# Calculated minimum optical phonon frequency, mean nearest-neighbour distance and longitudinal speed of sound of crystals of space group Pmmm

Below, 10 crystals of space group Pmmm are listed together with their minimum optical phonon frequency, mean nearest-neighbour distance and longitudinal speed of sound, which were obtained from MACE-MPA-0 calculations in MACE 0.3.16.

| crystal | min. optical phonon at Γ (cm⁻¹) | mean nearest-neighbour distance (Å) | longitudinal speed of sound (km/s) |
|---|---|---|---|
| MnFe2Co | 126.95 | 2.467 | 5.8 |
| Ni3Pd | 122.11 | 2.499 | 5.5 |
| TiCoPtRu | 109.97 | 2.661 | 5.5 |
| TaNb3C4 | 104.67 | 2.237 | 8.0 |
| Fe3Ni5Pt4 | 72.98 | 2.600 | 5.0 |
| Ta2AgAu | 70.79 | 2.830 | 4.0 |
| NbCoAgRh | 63.45 | 2.700 | 5.4 |
| ZrGeO4 | 47.06 | 1.988 | 7.6 |
| ZrNb3O8 | 40.91 | 2.055 | 7.4 |
| HfNb3O8 | 33.68 | 2.060 | 6.9 |

A tendency is seen for the longitudinal speed of sound to fall as the mean nearest-neighbour distance rises: a larger mean nearest-neighbour distance mostly goes with a lower longitudinal speed of sound. An exception is found in TaNb3C4 and ZrNb3O8: the mean nearest-neighbour distance of TaNb3C4 is larger (2.237 Å against 2.055 Å), yet its longitudinal speed of sound is higher (8.0 km/s against 7.4 km/s).